Poisson's ratio, elastic constant C12, mean nearest-neighbour distance and Debye temperature in crystals of space group P4/mmm, calculated values

Below are 12 crystals of space group P4/mmm. The columns give their Poisson's ratio, elastic constant C12, mean nearest-neighbour distance and Debye temperature. These values come from MACE-MPA-0 calculations in MACE.

<table>
<tr><th>crystal</th><th>Poisson's ratio</th><th>C12 (GPa)</th><th>mean nearest-neighbour distance (Å)</th><th>elastic Debye temperature (K)</th></tr>
<tr><td>KTlI2</td><td>0.297</td><td>6.1</td><td>3.739</td><td>110.0</td></tr>
<tr><td>TiAg3</td><td>0.371</td><td>54.5</td><td>2.907</td><td>220.6</td></tr>
<tr><td>BaSrPb2O6</td><td>0.287</td><td>55.9</td><td>2.335</td><td>345.7</td></tr>
<tr><td>Ba2ZrRuO6</td><td>0.289</td><td>100.3</td><td>2.223</td><td>472.8</td></tr>
<tr><td>TaNbRu2</td><td>0.354</td><td>121.6</td><td>2.733</td><td>306.5</td></tr>
<tr><td>La2ScGaO6</td><td>0.274</td><td>125.0</td><td>2.128</td><td>535.5</td></tr>
<tr><td>Ca2TiSnO6</td><td>0.269</td><td>125.5</td><td>2.115</td><td>642.9</td></tr>
<tr><td>Ni3RuSi8</td><td>0.387</td><td>126.0</td><td>2.363</td><td>399.5</td></tr>
<tr><td>Ba2SrRu3O9</td><td>0.337</td><td>133.1</td><td>2.173</td><td>418.4</td></tr>
<tr><td>MnCo2Ni2CuPt2</td><td>0.300</td><td>158.4</td><td>2.545</td><td>376.1</td></tr>
<tr><td>CoRuSi2</td><td>0.350</td><td>190.6</td><td>2.448</td><td>499.3</td></tr>
<tr><td>HfWC2</td><td>0.258</td><td>257.2</td><td>2.242</td><td>548.5</td></tr>
</table>

The elastic constant C12 ranges from 6.1 GPa to 257.2 GPa. The low end is KTlI2. The high end is HfWC2. Crystals with a higher Debye temperature mostly have a higher elastic constant C12 as well. This is a tendency, not a strict rule. Compare La2ScGaO6 with MnCo2Ni2CuPt2. The Debye temperature is higher for La2ScGaO6, at 535.5 K against 376.1 K. The elastic constant C12 of La2ScGaO6, 125.0 GPa, is nevertheless lower than that of MnCo2Ni2CuPt2, 158.4 GPa. Another exception follows from Ca2TiSnO6 and CoRuSi2. For Ca2TiSnO6, the Debye temperature is 642.9 K. For CoRuSi2, it is 499.3 K. So Ca2TiSnO6 has the higher Debye temperature. The elastic constant C12 of Ca2TiSnO6, however, is lower: 125.5 GPa against 190.6 GPa.